# Density of states near the Fermi level and work function of films that contain titanium

The table collects PBE results from GPAW for the density of states near the Fermi level and work function of 6 films that contain titanium. The calculations start from structures relaxed with LDA.

| crystal | crystal structure | film | DOS within 0.2 eV of the Fermi level (states/eV per atom) | work function (eV) |
|---|---|---|---|---|
| TiIrO4(100) | Cmmm | 6.4 Å | 0.470 | 5.595 |
| TiSi2(010) | – | 8 Å, Si at the surface | 0.518 | 4.500 |
| TiTaAl4(010) | Amm2 | 7.7 Å | 0.489 | 4.342 |
| TiB(001) | Pnma | 4.5 Å | 0.994 | 3.852 |
| TiS(11-20) | WC type | 6.4 Å | 0.882 | 3.617 |
| Ti3MoN2(100) | Imm2 | 4.1 Å | 0.792 | 3.408 |

A higher density of states near the Fermi level largely goes together with a smaller work function, though not for every pair of crystals. TiB(001) departs from this trend: its density of states near the Fermi level is higher than that of Ti3MoN2(100) (0.994 states/eV per atom against 0.792 states/eV per atom), yet its work function is larger (3.852 eV against 3.408 eV). The highest density of states near the Fermi level belongs to TiB(001), with 0.994 states/eV per atom. At the other end, the density of states near the Fermi level of TiIrO4(100) is lowest, with 0.470 states/eV per atom.